Crystals of space group P2/m: Poisson's ratio, Debye temperature and minimum optical phonon frequency

The following table collects the calculated Poisson's ratio, Debye temperature and minimum optical phonon frequency of 16 crystals of space group P2/m. The calculations were carried out in UPET 0.3.1 at the PET-MAD-S 1.6 level. The column of mean atomic masses does not derive from the calculations. It follows from the composition given by the formula.

| crystal | Poisson's ratio | elastic Debye temperature (K) | min. optical phonon at Γ (cm⁻¹) | mean atomic mass (u) |
|---|---|---|---|---|
| Ta5W3 | 0.3525 | 230.7 | 101.00 | 182 |
| TiTaMo2 | 0.3474 | 297.8 | 125.22 | 105 |
| ZrNbMo2 | 0.3399 | 312.5 | 131.35 | 94 |
| MgNbMo2 | 0.3183 | 390.7 | 135.19 | 77 |
| Hf3Nb3CN5 | 0.2926 | 473.0 | −91.48 | 75 |
| TiTaNb2C4 | 0.2159 | 643.7 | 106.64 | 58 |
| CaZn2AsP | 0.3076 | 294.1 | −44.16 | 55 |
| NbMo3N4 | 0.2489 | 673.4 | −216.58 | 55 |
| Nb6CN5 | 0.3413 | 517.5 | −237.73 | 53 |
| Ti2TaNbN4 | 0.2935 | 585.6 | −226.63 | 53 |
| Y2ScInN4 | 0.2384 | 580.8 | 108.89 | 49 |
| YSc2InN4 | 0.2212 | 647.4 | 124.00 | 44 |
| LuScF6 | 0.3027 | 402.3 | −81.69 | 42 |
| NbVMo2O8 | 0.2899 | 659.2 | 71.01 | 39 |
| TiCrRu2O8 | 0.2868 | 696.7 | 121.72 | 36 |
| YSc5N6 | 0.1699 | 830.1 | 160.33 | 33 |

A higher Poisson's ratio goes, as a rule, with a lower Debye temperature. The tendency does not hold for TiCrRu2O8 and TiTaNb2C4. With a Poisson's ratio of 0.2868, TiCrRu2O8 exceeds TiTaNb2C4 (0.2159), but the Debye temperature of TiCrRu2O8, 696.7 K, is higher than that of TiTaNb2C4, 643.7 K. Of all crystals listed, Ta5W3 has the highest Poisson's ratio (0.3525) and YSc5N6 the lowest (0.1699).

In the table, negative frequencies denote imaginary modes. Their presence shows that the structure is not stable in the form considered.